**Table of maximum atomic spin moment, maximum shift of a host atom and gap between filled and empty levels: point defects in crystals that contain fluorine**

Below are calculated values of the maximum atomic spin moment, maximum shift of a host atom and gap between filled and empty levels for 11 point defects in crystals that contain fluorine. The method throughout was r2SCAN, run in the unnamed plane-wave code.

```
crystal     crystal structure                                               defect  max. spin moment of an atom (μB)  max. shift of a host atom (Å)  gap between filled and empty levels (eV)
LaOF                     R-3m                          F vacancy, cell of 23 atoms                              0.05                          0.024                                      1.00
CrF3                     R-3c                          F vacancy, cell of 31 atoms                              2.67                          0.068                                      0.27
RbMgF3       cubic perovskite                         Mg vacancy, cell of 39 atoms                              0.21                          0.131                                      0.00
Cs3RbF4                 Pm-3m  F vacancy (next to 4 Cs and 2 Rb), cell of 31 atoms                              0.02                          0.173                                      0.58
Cs2PtCl3F3               Fmm2           Cl vacancy (site 2 of 2), cell of 35 atoms                              0.41                          0.188                                      1.74
KNiF3        cubic perovskite                         Ni vacancy, cell of 39 atoms                              1.69                          0.193                                      0.00
Rb3KH2F2               I4/mmm                          F vacancy, cell of 31 atoms                              0.02                          0.204                                      0.93
RbZnF3       cubic perovskite                         Zn vacancy, cell of 34 atoms                              0.12                          0.275                                      0.00
BaLiF3       cubic perovskite                     F interstitial, cell of 41 atoms                              0.44                          0.557                                      1.50
ThNa2F6                 P-62m                         Na vacancy, cell of 26 atoms                              0.10                          0.588                                      0.00
LuSc2F9                  Cmmm                    Lu interstitial, cell of 25 atoms                              0.21                          0.972                                      0.81
```

In this table there is no clear relation between gap between filled and empty levels and maximum shift of a host atom. Maximum shift of a host atom runs from 0.024 Å for the F vacancy in LaOF up to 0.972 Å for the Lu interstitial in LuSc2F9.